# The band gap and mean nearest-neighbour distance of crystals of space group I-42m

Here we collect the band gap and mean nearest-neighbour distance of 9 crystals of space group I-42m. Every value was calculated with PBEsol, using VASP 6.6.1.

| crystal | band gap (eV) | mean nearest-neighbour distance (Å) |
|---|---|---|
| SrMgHf2O6 | 3.7 | 2.1306 |
| BaNa2SiTe4 | 1.0 | 2.7708 |
| LaAl2FeO6 | 0.5 | 1.9612 |
| Rb2HgSnTe4 | 0.5 | 3.0214 |
| BeCd3O4 | 0.3 | 1.8673 |
| AlCo4Si3Ge4 | 0.0 | 2.3382 |
| In4As3P | 0.0 | 2.5880 |
| ZnAu2SnSe4 | 0.0 | 2.5141 |
| Cu2HgSnS4 | 0.0 | 2.3359 |

The mean nearest-neighbour distance ranges from 1.8673 Å for BeCd3O4 up to 3.0214 Å for Rb2HgSnTe4. The mean nearest-neighbour distance does not follow the band gap in any obvious way across this set of crystals.